For 18 crystals of three elements, the minimum direct gaps below were computed with GLLB-SC using GPAW. Each structure was first relaxed with PBE. The mean atomic mass follows directly from the formula.

\begin{tabular}{lrrr}
\hline
crystal & structure & minimum direct gap (eV) & mean atomic mass (u) \\
\hline
AlB2N3 & Cm & 5.7 & 15 \\
ScBN2 & P3m1 & 4.1 & 21 \\
ScAl3N4 & Pm & 5.9 & 23 \\
ZrSi2O6 & C222 & 9.0 & 27 \\
LiNbO3 & R3c & 6.1 & 30 \\
CaSeO4 & I4\_1/a & 6.0 & 31 \\
Al3InN4 & P3m1 & 2.5 & 31 \\
NaMgAs & P4/nmm & 2.6 & 41 \\
Si3PbC4 & P3m1 & 1.3 & 42 \\
SiSnC2 & P-4m2 & 2.9 & 43 \\
ZrTiS4 & P2\_1/m & 1.4 & 45 \\
TaNbO5 & Immm & 4.2 & 51 \\
SrSnO3 & I4/mcm & 3.6 & 51 \\
BaZrO3 & I4/mcm & 6.1 & 55 \\
HfGeO3 & Amm2 & 4.9 & 60 \\
CsSnF3 & cubic perovskite & 3.6 & 62 \\
HfWO5 & I4mm & 3.4 & 63 \\
Hf2N2O & Cc & 4.4 & 80 \\
\hline
\end{tabular}

At the extremes of minimum direct gap stand ZrSi2O6 with 9.0 eV and Si3PbC4 with 1.3 eV. The minimum direct gap does not follow the mean atomic mass in any clear way here.